## A table of work function and density of states near the Fermi level for films with (110) faces

The table below lists the work function and density of states near the Fermi level of 14 films with (110) faces, all calculated with PBE in VASP.

```
crystal         crystal structure                     film  work function (eV)  DOS within 0.2 eV of the Fermi level (states/eV per atom)
Pt3Ir(110)                 P4/mmm                    5.9 Å                5.58                                                       1.62
Co2Ir(110)                      –   8 Å, Ir at the surface                5.13                                                       1.42
CuPd2(110)                      –   8 Å, Cu at the surface                4.75                                                       1.40
V3Al2Fe5(110)                   –  10 Å, Al at the surface                4.69                                                       0.58
Al5Ni3Cu2(110)             P4/mmm                    4.1 Å                4.65                                                       0.43
WMoSi2Ge2(110)               P4mm                    9.3 Å                4.31                                                       0.61
MgNi2Sn(110)              Heusler                    6.6 Å                4.26                                                       0.62
MgNiBi(110)          half-Heusler                    4.4 Å                4.00                                                       0.80
YAlSi(110)                   Cmcm                    7.5 Å                3.88                                                       0.58
YZr2Cu3(110)                    –   7 Å, Zr at the surface                3.75                                                       1.26
Li2Ag3Pb5(110)                  –  13 Å, Li at the surface                3.57                                                       0.34
HfC(110)                rock salt                    6.6 Å                3.31                                                       0.26
La3Y2C10(110)                   –   14 Å, Y at the surface                2.87                                                       0.32
ZrTiN2(110)                P4/mmm                   11.1 Å                2.44                                                       0.42
```

The table spans density of states near the Fermi level values from 0.26 states/eV per atom for HfC(110) up to 1.62 states/eV per atom for Pt3Ir(110). There is a general tendency for the work function to be larger in crystals whose density of states near the Fermi level is higher. Counterexample: YZr2Cu3(110), density of states near the Fermi level 1.26 states/eV per atom, work function 3.75 eV, against Al5Ni3Cu2(110), density of states near the Fermi level 0.43 states/eV per atom, work function 4.65 eV. The density of states near the Fermi level is higher for YZr2Cu3(110), the work function smaller.